This table gives 19 crystals of space group P3m1 and their Young's modulus, longitudinal speed of sound and elastic constant C13. All values come from PET-OMat-S calculations run in UPET 0.3.1.

```
crystal      Young's modulus (GPa)  longitudinal speed of sound (km/s)  C13 (GPa)
Co2BrN                          71                                3.75       15.8
GaAlAs2                         97                                5.17       26.4
MgZn3Se4                        61                                4.28       30.4
AlGeP                          114                                6.36       32.5
Cd3Hg3TeS5                      42                                3.33       32.8
AlBAs2                         146                                6.25       34.9
Sc2CS                           64                                6.34       62.4
MnFeCo9Pt                      200                                5.03       67.1
Ag2PdSn                         42                                3.19       72.5
Zn2CdCuO4                       77                                5.11       91.8
Co6Ni2SiGe3                    109                                5.27       99.0
Si3GeC2                        141                                7.33      101.1
TiCo6Si3Sn3                    194                                5.79      101.6
CoPdPt                         207                                4.55      109.5
NiCu2Ir                        203                                4.84      113.6
V3WSi2C2                       298                                7.06      161.7
NbVCN                          341                                8.12      180.3
HfTaCrN3                       314                                5.91      201.4
HfTiMoN3                       230                                6.17      233.6
```

The 4 crystals that contain nitrogen have a mean Young's modulus of 239 GPa. The others have a mean of 133 GPa. The table shows a tendency. The higher the elastic constant C13, the higher the Young's modulus, in most cases. Ag2PdSn and GaAlAs2 are an exception. Ag2PdSn has the higher elastic constant C13 (72.5 GPa against 26.4 GPa). Yet its Young's modulus is lower, at 42 GPa against 97 GPa.